**Films that contain tantalum: work function, surface energy and mean nearest-neighbour distance**

This table gives calculated work function, surface energy and mean nearest-neighbour distance for 16 films that contain tantalum. The calculations used PBE and were run in GPAW 26.7.0.

```
crystal,crystal structure,film,work function (eV),surface energy (J/m²),mean nearest-neighbour distance (Å)
TaNb5P6(010),Imm2,10.0 Å,4.610,2.6,2.4804
TaWO4(010),Cmmm,3.6 Å,5.057,1.3,1.9787
TaNbP2(11-20),P-6m2,8.3 Å,4.124,2.4,2.4937
Ta2AsP(010),Imm2,6.8 Å,4.721,2.4,2.5255
TaV4(110),C2/m,4.1 Å,4.175,2.6,2.3383
TaS(11-20),WC type,6.5 Å,3.964,1.1,2.4620
Hf2TaNbC4(110),P4/mmm,4.6 Å,3.252,1.7,2.2042
TaMo(010),Cmmm,7.0 Å,4.698,2.6,2.7522
Ta3B2(100),P4/mbm,12.4 Å,4.124,3.3,2.1884
TaWMo(11-20),P3m1,4.5 Å,4.510,2.8,2.5932
TaSiAs(100),P4/nmm,8.8 Å,4.573,1.9,2.5901
TaNbBi2(010),Imm2,5.8 Å,4.017,0.9,2.8747
TaInS2(11-20),P-6m2,6.7 Å,4.238,1.0,2.5266
TaW(010),Cmmm,18.5 Å,4.753,2.7,2.7694
TaAl3(100),I4/mmm,3.9 Å,4.266,2.0,2.6844
TaMo5(010),Cmmm,20.2 Å,4.485,2.9,2.7175
```

By mean nearest-neighbour distance, TaNbBi2(010) comes out on top with 2.8747 Å and TaWO4(010) at the bottom with 1.9787 Å. In this set, the mean nearest-neighbour distance and the work function seem to vary independently of each other. Hf2TaNbC4(110) and Ta3B2(100) are almost level in mean nearest-neighbour distance, at 2.2042 Å and 2.1884 Å. In work function they are well apart, at 3.252 eV and 4.124 eV.